On the maximum atomic spin moment and density of states near the Fermi level of crystals that contain iron

The table lists the maximum atomic spin moment and density of states near the Fermi level of 11 crystals that contain iron, calculated with PBEsol in Quantum ESPRESSO.

```
crystal,structure,max. spin moment of an atom (μB),DOS within 0.2 eV of the Fermi level (states/eV per atom)
Y2Fe2S3O3,P-4m2,1.693,0.649
LaScFe4,F-43m,2.028,1.046
FeCo7,P4/mmm,2.576,1.052
MnFe6Pt,P4/mmm,2.611,1.049
Fe3Co3Pd,R3,2.654,0.836
Fe4Co2NiPd,P4mm,2.839,0.921
FeCoNiPd,P2/m,2.860,0.915
Fe2Ni5Pt,Cmmm,2.932,0.742
FeCoPd2,P2/m,3.008,0.937
FePd3,C2/m,3.198,0.931
FePd6Sb,P4/mmm,3.441,0.660
```

No clear relation between maximum atomic spin moment and density of states near the Fermi level showed up in this table. At the top of the range in density of states near the Fermi level stood FeCo7 with 1.052 states/eV per atom, and at the bottom Y2Fe2S3O3 with 0.649 states/eV per atom.